Table of density, formation energy and volume per atom for crystals that contain aluminium

CP2K was used with rev-vdW-DF2 to calculate the density, formation energy and volume per atom of the 12 crystals that contain aluminium tabulated below. The mean atomic mass is not a calculated result. It follows directly from the chemical formula.

```
crystal     structure  mean atomic mass (u)  density (g/cm³)  formation energy (eV/atom)  volume per atom (Å³)
AlIn4Sb5          R3m                109.51              5.1                     -0.0957                 35.33
AlIn4Sb4As       Imm2                104.82              5.1                     -0.1145                 33.86
AlGaSbAs          R3m                 73.35              4.5                     -0.2433                 27.03
Al2TeSe2          R3m                 67.90              4.7                     -0.6340                 23.92
AlGaW2S8           Cm                 60.07              5.3                     -0.7492                 18.71
AlGa2As2N       I-4m2                 55.05              4.8                     -0.2204                 19.11
LaAl8Cu4       I4/mmm                 46.84              4.9                     -0.3081                 15.96
Al2InAsN2       I-4m2                 45.29              4.7                     -0.4711                 16.11
InAlN2           R-3m                 42.45              6.5                     -0.4955                 10.77
GaAl3N4            Pm                 25.84              3.9                     -1.3618                 10.90
ScAlN2           P3m1                 24.99              3.3                     -1.6252                 12.44
AlBN2           P-6m2                 16.45              2.2                     -0.5808                 12.42
```

- There is a broad tendency for a higher mean atomic mass to go with a higher formation energy.
- One counter-example is Al2TeSe2, whose mean atomic mass of 67.90 u is higher than the 46.84 u of LaAl8Cu4. Even so, its formation energy is lower, at -0.6340 eV/atom compared with -0.3081 eV/atom.
- The mean formation energy is -0.1512 eV/atom for the 3 crystals that contain antimony and -0.7162 eV/atom for those that do not.